**Computed distance to the site's neighbours and change in volume per atom across tantalum-doped crystals**

Calculations with LDA in the unnamed plane-wave code gave the distance to the site's neighbours and change in volume per atom shown here. The set covers 8 tantalum-doped crystals.

| crystal | crystal structure | defect | mean distance to neighbours (Å) | change in volume (%) |
|---|---|---|---|---|
| HfAl3 | I4/mmm | Ta-doped, cell of 40 atoms | 2.822 | −0.70 |
| Ti | P6/mmm | Ta-doped, cell of 36 atoms | 2.815 | 0.32 |
| Zr2NbMoN4 | Pmm2 | Ta-doped, cell of 32 atoms | 2.207 | −0.02 |
| ZrHf2Ti2N5 | R3m | Ta-doped, cell of 40 atoms | 2.193 | −0.66 |
| ZrHfC | Pmn2_1 | Ta-doped, cell of 24 atoms | 2.171 | −0.98 |
| MnMoO4 | P2/c | Ta-doped, cell of 24 atoms | 1.975 | 1.01 |
| ZrTiO4 | I-4m2 | Ta-doped, −1% biaxial strain in the (001) plane, cell of 30 atoms | 1.973 | 1.07 |
| TiO2 | P4_2/mnm | Ta-doped, cell of 24 atoms | 1.966 | 1.97 |

Top of the range in distance to the site's neighbours: Ta-doped HfAl3, 2.822 Å. Bottom: Ta-doped TiO2, 1.966 Å. A larger distance to the site's neighbours usually goes with a smaller change in volume per atom in this table. Compare Ta-doped Ti and Ta-doped ZrHfC. Ta-doped Ti has the larger distance to the site's neighbours, 2.815 Å against 2.171 Å. Its change in volume per atom, 0.32 %, is still larger than the −0.98 % of Ta-doped ZrHfC. Split the table by whether the crystals contain oxygen. The 3 that do have a mean distance to the site's neighbours of 1.971 Å. The others have 2.442 Å.